Table of density and volume per atom for crystals that contain arsenic

What follows is a table of density and volume per atom for 17 crystals that contain arsenic, computed with PBE in the unnamed plane-wave code. Unlike the other columns, the mean atomic mass is simply worked out from the formula and is not a computed result.

| crystal | structure | density (g/cm³) | volume per atom (Å³) | mean atomic mass (u) |
|---|---|---|---|---|
| MgTl2As2 | R-3m | 6.959 | 27.82 | 117 |
| Ge3As4 | P6_3/m | 4.420 | 27.78 | 74 |
| MgIn2As2 | R-3m | 5.206 | 25.76 | 81 |
| Al3SbAs2 | Pm | 3.815 | 25.57 | 59 |
| Ga3InAs4 | R3m | 5.141 | 25.18 | 78 |
| AlInAsP | Pmm2 | 4.143 | 24.82 | 62 |
| AlGaIn2AsP3 | Pmm2 | 4.241 | 24.18 | 62 |
| BaAg2As2 | I4/mmm | 6.965 | 23.98 | 101 |
| Al4SbAsP2 | Pm | 3.216 | 23.66 | 46 |
| AlGa5As6 | P31m | 4.827 | 23.66 | 69 |
| Al2GaInAs2P2 | P3m1 | 3.968 | 23.56 | 56 |
| GaAl3As4 | P-43m | 3.969 | 23.55 | 56 |
| Al7As6P | R3m | 3.436 | 23.10 | 48 |
| Al4As2S3 | P-6m2 | 3.244 | 20.13 | 39 |
| NiOs3Sb3As5 | Pm | 9.959 | 19.03 | 114 |
| AlBAs2 | R3m | 4.177 | 18.65 | 47 |
| AuAsO2 | R-3m | 8.497 | 14.85 | 76 |

Of the crystals in the table, NiOs3Sb3As5 has the highest density (9.959 g/cm³) and Al4SbAsP2 the lowest density (3.216 g/cm³). The mean atomic mass and the density mostly move together in this table, with a higher mean atomic mass usually meaning a higher density.

Compare Al3SbAs2 with AlBAs2: the mean atomic mass is 59 u for Al3SbAs2 and 47 u for AlBAs2, so Al3SbAs2 has the higher mean atomic mass. Even so, its density of 3.815 g/cm³ is lower than the 4.177 g/cm³ of AlBAs2. Al3SbAs2 has the heavier atoms, yet it is the less dense of the two. That is because its volume per atom is larger: 25.57 Å³ for Al3SbAs2 compared with 18.65 Å³ for AlBAs2. Since density is mean atomic mass divided by volume per atom, this is enough to account for it. Averaged over the 10 crystals that contain aluminium, the density is 3.904 g/cm³. For the remaining crystals the mean is 6.735 g/cm³.